For 11 crystals with the cubic perovskite structure, the table gives the shear modulus, elastic constant C12 and transverse speed of sound as calculated with LDA in GPAW.

```
crystal,shear modulus (GPa),C12 (GPa),transverse speed of sound (km/s)
CsPbI3,8.35,5.20,1.3
CsPbBr3,9.54,7.18,1.4
CaTlCl3,13.71,11.95,1.8
CsCaCl3,17.03,12.22,2.3
BaPbO3,73.62,69.82,2.9
CsSbO3,98.68,80.96,3.7
BaSnO3,105.05,95.50,3.8
SrTiO3,124.55,110.92,4.9
BaTiO3,125.02,118.94,4.5
BaGeO3,130.96,115.81,4.2
CaGeO3,138.88,125.69,5.2
```

- The crystals with a higher shear modulus mostly also have a higher elastic constant C12.
- One exception is BaGeO3, whose shear modulus (130.96 GPa) is higher than that of BaTiO3 (125.02 GPa) while its elastic constant C12 (115.81 GPa) is lower than that of BaTiO3 (118.94 GPa).
- Among these crystals, CaGeO3 has the highest elastic constant C12, at 125.69 GPa, and CsPbI3 the lowest elastic constant C12, at 5.20 GPa.